This table holds mean nearest-neighbour distance and lattice parameter c of 10 crystals of the NiAs type. Each value is a PET-OMat-S result from UPET.

| crystal | mean nearest-neighbour distance (Å) | c (Å) |
|---|---|---|
| CoPd | 2.64 | 8.5479 |
| SbSe | 3.01 | 8.1668 |
| HfSi | 2.72 | 6.6910 |
| VS | 2.39 | 6.1036 |
| MnSe | 2.68 | 5.9640 |
| ZnS | 2.56 | 5.9066 |
| PdS | 2.54 | 5.8580 |
| CrAs | 2.55 | 5.6771 |
| NiAs | 2.44 | 5.0864 |
| BP | 2.18 | 5.0255 |

Sorting by mean nearest-neighbour distance brings out a trend. A larger mean nearest-neighbour distance generally means a larger lattice parameter c. The tendency does not always hold. For CrAs, the mean nearest-neighbour distance is larger than for VS (2.55 Å against 2.39 Å), and still its lattice parameter c is smaller (5.6771 Å against 6.1036 Å). The mean nearest-neighbour distance ranges from 2.18 Å for BP to 3.01 Å for SbSe.